### Table of volume per atom and maximum atomic spin moment for crystals that contain fluorine

We calculated the volume per atom and maximum atomic spin moment of 15 crystals that contain fluorine. The method was PBE+U, and the program was VASP 6.6.1. The results are in the table. Unlike the other columns, the mean atomic mass was not computed. It was derived from the formula.

| crystal | structure | volume per atom (Å³) | mean atomic mass (u) | max. spin moment of an atom (μB) |
|---|---|---|---|---|
| LiVCuF6 | P321 | 11.20 | 26 | 1.8 |
| LiVCoF6 | P321 | 11.26 | 26 | 2.8 |
| V3NiO4F4 | Ama2 | 11.39 | 29 | 1.9 |
| Cr3TlF10 | Fm-3m | 11.59 | 39 | 3.0 |
| Li2GaCoF7 | Imma | 12.06 | 25 | 2.8 |
| NiAg2O2F | P-3m1 | 12.15 | 54 | 1.6 |
| Li2EuGaF7 | Imma | 12.72 | 34 | 6.7 |
| LiCrAgF6 | P-31c | 12.76 | 31 | 2.9 |
| MnCuF5 | P2_1/c | 13.02 | 30 | 3.9 |
| K3NiCu2F9 | P4/mmm | 13.58 | 32 | 1.9 |
| NaFeSn2F11 | C2/m | 14.63 | 35 | 3.8 |
| NaMnSn2F11 | C2/m | 14.93 | 35 | 4.7 |
| KVF4 | Pmmn | 15.49 | 28 | 1.9 |
| Rb2VCu3F10 | C2/m | 15.64 | 38 | 1.9 |
| SrCr2F10 | C2 | 17.08 | 29 | 2.0 |

Knowing the maximum atomic spin moment did not help to predict the mean atomic mass here. The two were not clearly related.

The results did not tell us which crystals can be made. Some of them exist only on paper.